### The elastic constant C11, volume per atom and elastic constant C12 of elemental crystals

This table covers 9 elemental crystals. Its columns show the elastic constant C11, volume per atom and elastic constant C12. Each value is the result of a calculation with LDA, done in SIESTA 5.4.2.

```
crystal        C11 (GPa)  volume per atom (Å³)  C12 (GPa)
In (bcc)            44.2                 24.90       49.3
Se (P3_121)         65.3                 23.55       18.7
Ge (P6_3/mmc)      139.0                 22.68       37.2
Mg (hcp)            70.2                 21.56       28.8
Cd (fcc)           113.8                 19.79       65.3
Ge (Pm-3m)         170.2                 19.10       32.4
Au (bcc)           195.2                 16.63      201.3
Al (hcp)           121.4                 15.84       59.9
Re (fcc)           619.4                 14.38      303.5
```

As a rule, the elastic constant C12 goes down as the volume per atom goes up. It is a tendency, not a law. The tendency does not hold for In and Mg. With 24.90 Å³ against 21.56 Å³, In has the larger volume per atom, but with 49.3 GPa against 28.8 GPa, its elastic constant C12 is higher. At the top for elastic constant C12 stands Re, with 303.5 GPa. At the bottom stands Se, with 18.7 GPa.